# Crystals that contain aluminium: volume per atom and density

For 9 crystals that contain aluminium, the table gives the volume per atom and density. The calculations used MS2 as implemented in VASP 6.6.1.

```
crystal                volume per atom (Å³)  density (g/cm³)
Al2InSb2As (P3m1)                    28.798              4.7
AlGaSbAs (Pmm2)                      25.755              4.7
AlGaSbAs (I2_12_12_1)                25.631              4.8
MgAl (R-3m)                          19.215              2.2
ScAl (CsCl type)                     18.833              3.2
AlInAsN (R3m)                        17.152              5.6
TaAl3Ni2 (P4/mmm)                    13.182              8.0
YAlInN3 (C2/m)                       12.073              6.3
LuYAl2O6 (R32)                        9.921              6.9
```

There is a tendency for the volume per atom to decrease as the density increases. Compare Al2InSb2As and MgAl. The density is 4.7 g/cm³ for Al2InSb2As and 2.2 g/cm³ for MgAl. The volume per atom of Al2InSb2As, 28.798 Å³, is nevertheless larger than that of MgAl, 19.215 Å³.

Although the volume per atom of Al2InSb2As is larger, its density exceeds that of MgAl. This follows from the heavier atoms of Al2InSb2As, with a mean atomic mass of 81.2 u against 25.6 u. AlGaSbAs (I2_12_12_1) and ScAl likewise depart from the trend. Of the two, AlGaSbAs (I2_12_12_1) has the higher density (4.8 g/cm³ and 3.2 g/cm³). The volume per atom of AlGaSbAs (I2_12_12_1) (25.631 Å³) is nonetheless larger than that of ScAl (18.833 Å³). AlGaSbAs (I2_12_12_1) is denser than ScAl despite its larger volume per atom, because its atoms are heavier on average, at 73.3 u against 36.0 u. Of all entries, TaAl3Ni2 has the highest density (8.0 g/cm³). MgAl has the lowest (2.2 g/cm³).

Calculations of this kind do not establish that all these crystals can be made. Some of them exist only on paper.